The following table holds results for 8 point defects in crystals that contain iridium, namely their change in volume per atom and distance to the site's neighbours. These were computed with PET-OMAD-S in UPET.

```
crystal     crystal structure                      defect  change in volume (%)  mean distance to neighbours (Å)
Ti2PtIrSi4                 Pm                      25% Sc                   2.1                             2.67
Ir2P             antifluorite  As-doped, cell of 24 atoms                   1.3                             2.46
TiZnIr2               Heusler                       25% W                   1.1                             2.63
Co3IrSi4                   R3  Pt-doped, cell of 32 atoms                   0.3                             2.61
Cr3Ir                   Pm-3n  Pt-doped, cell of 32 atoms                   0.2                             2.59
IrMo3                   Pm-3n                    12.5% Pt                   0.1                             2.77
KLaIrO4                  I4mm                       25% N                   0.0                             1.95
IrSn2                fluorite  In-doped, cell of 24 atoms                  −0.1                             2.78
```

For these crystals, the distance to the site's neighbours does not follow the change in volume per atom in any clear way. Of the crystals in the table, In-doped IrSn2 has the largest distance to the site's neighbours, at 2.78 Å, and KLaIrO4 with 25% N has the smallest, at 1.95 Å.